### Crystals of space group I4/mmm that contain oxygen, calculated minimum direct gap and lattice parameter a

Calculated values (AM05, VASP) of the minimum direct gap and lattice parameter a are tabulated for 8 crystals of space group I4/mmm that contain oxygen. Unlike the other columns, the mean atomic mass is fixed by the formula.

```
crystal   minimum direct gap (eV)  mean atomic mass (u)  a (Å)
Ba2ZrO4                     3.131                 61.41  4.182
Ba2SnO4                     3.130                 65.34  4.164
Ba2GeO4                     2.977                 58.76  3.987
Sr3Ti2O7                    2.104                 39.22  3.901
Bi2SeO2                     1.440                105.79  3.876
BaO2                        2.177                 56.44  3.788
Sr2SiO4                     4.636                 38.19  3.706
Ca2SiO4                     5.120                 24.61  3.572
```

Where the mean atomic mass is higher, the lattice parameter a is mostly larger too. An exception is Bi2SeO2: its mean atomic mass is higher than that of Ba2ZrO4 (105.79 u against 61.41 u), yet its lattice parameter a is smaller (3.876 Å against 4.182 Å). Split by whether they contain barium, the crystals give mean lattice parameters a of 4.030 Å (4 crystals) and 3.764 Å (the rest).